Densities of states near the Fermi level computed for a set of crystals that contain tin

The table lists the densities of states near the Fermi level of 16 crystals that contain tin, calculated with PBEsol in GPAW 26.7.0. The structures were not relaxed with the method used here but with PBE. The mean atomic mass is fixed by the formula of each crystal.

| crystal | DOS within 0.2 eV of the Fermi level (states/eV per atom) | mean atomic mass (u) |
|---|---|---|
| W3GeSn5 (Fmm2) | 0.311 | 135 |
| YSn2Pb (P4/mmm) | 0.524 | 133 |
| Pd5SnPb (R3m) | 0.560 | 123 |
| Hf2SnC (P6_3/mmc) | 0.375 | 122 |
| BaIn4Sn3 (P4/mmm) | 0.564 | 119 |
| AuSn2SbSe5 (P3m1) | 0.444 | 106 |
| HfSnSe4 (Cmmm) | 0.219 | 102 |
| CuSn2 (I4/mmm) | 0.417 | 100 |
| ZrTi2Cd2Sn2 (Fmmm) | 0.796 | 93 |
| CoNiSn2 (Pnnm) | 0.622 | 89 |
| MgCu2SnSe4 (C2/m) | 0.413 | 73 |
| Ti3Sn (P6_3/mmc) | 1.075 | 66 |
| Si2Ge3Sn2C (Cm) | 0.190 | 65 |
| LiLaSnP2 (Pmmm) | 0.304 | 65 |
| TiSiSnC (P3m1) | 0.802 | 52 |
| LiMgSn (half-Heusler) | 0.432 | 50 |

The table shows no clear relation between the density of states near the Fermi level and the mean atomic mass. Although ZrTi2Cd2Sn2 and TiSiSnC are close in density of states near the Fermi level (0.796 states/eV per atom against 0.802 states/eV per atom), their mean atomic masses are 93 u and 52 u.